# Crystals that contain lead compared by density, mean nearest-neighbour distance and band gap

For 9 crystals that contain lead, we calculated the density, mean nearest-neighbour distance and band gap with r2SCAN+rVV10, using the unnamed plane-wave code, and collect the results here. The mean atomic mass column is taken from the formulas rather than computed.

| crystal | structure | density (g/cm³) | mean nearest-neighbour distance (Å) | band gap (eV) | mean atomic mass (u) |
|---|---|---|---|---|---|
| SiGePb2N4 | P3m1 | 7.50 | 1.92 | 1.20 | 71.39 |
| HfAl2PbO6 | R32 | 8.60 | 1.97 | 2.79 | 53.56 |
| ZrTiPb2O6 | I4mm | 8.06 | 2.05 | 2.59 | 64.95 |
| LaNbAlPbO6 | F-43m | 7.78 | 2.08 | 0.00 | 56.20 |
| HfPb3O8 | Immm | 9.48 | 2.11 | 0.48 | 77.34 |
| SiPb3C2 | P3m1 | 9.18 | 2.20 | 0.00 | 112.28 |
| PbSe2 | I4/mcm | 7.56 | 2.64 | 0.00 | 121.71 |
| Pb3SeS2 | I4/mmm | 7.78 | 2.96 | 0.54 | 127.45 |
| PbI2 | CdI2 type | 6.03 | 3.24 | 2.58 | 153.67 |

Looking across the table, mean atomic mass and mean nearest-neighbour distance mostly move together, a higher mean atomic mass usually meaning a larger mean nearest-neighbour distance. SiGePb2N4 runs against this trend: its mean atomic mass is higher than that of LaNbAlPbO6 (71.39 u against 56.20 u), yet its mean nearest-neighbour distance, at 1.92 Å, is smaller than the 2.08 Å of LaNbAlPbO6. The largest mean nearest-neighbour distance in the table belongs to PbI2 (3.24 Å), the smallest to SiGePb2N4 (1.92 Å).